Below are the band gap, ionisation energy and electron affinity of 9 sheets that contain sulfur, all calculated in GPAW at the HSE06@PBE level. The crystal structures were relaxed beforehand with PBE+D3(BJ).

| crystal | form | band gap (eV) | ionisation energy (eV) | electron affinity (eV) |
|---|---|---|---|---|
| SnS2 | turned 180°, S over S | 2.243 | 7.3 | 5.06 |
| Hf4Se3S5 | 3 layers | 1.560 | 6.4 | 4.81 |
| Hf2Se3S | 2 layers | 1.324 | 6.1 | 4.73 |
| HgSO4 | single layer | 4.147 | 8.7 | 4.54 |
| AgSO3F | 2 layers | 3.943 | 8.1 | 4.14 |
| GeS2 | 4 layers | 2.215 | 6.3 | 4.13 |
| ReSeS | single layer | 1.907 | 5.6 | 3.70 |
| GaS | turned 180°, S over Ga | 2.823 | 6.5 | 3.63 |
| AsPS3 | 2 layers | 2.716 | 6.3 | 3.56 |

HgSO4 has the largest band gap in the table, 4.147 eV, and Hf2Se3S the smallest, 1.324 eV. Broadly, band gap and ionisation energy rise together, so a larger band gap usually means a higher ionisation energy. The trend fails for GeS2 against Hf4Se3S5. With the larger band gap (2.215 eV against 1.560 eV), GeS2 has the lower ionisation energy (6.3 eV against 6.4 eV).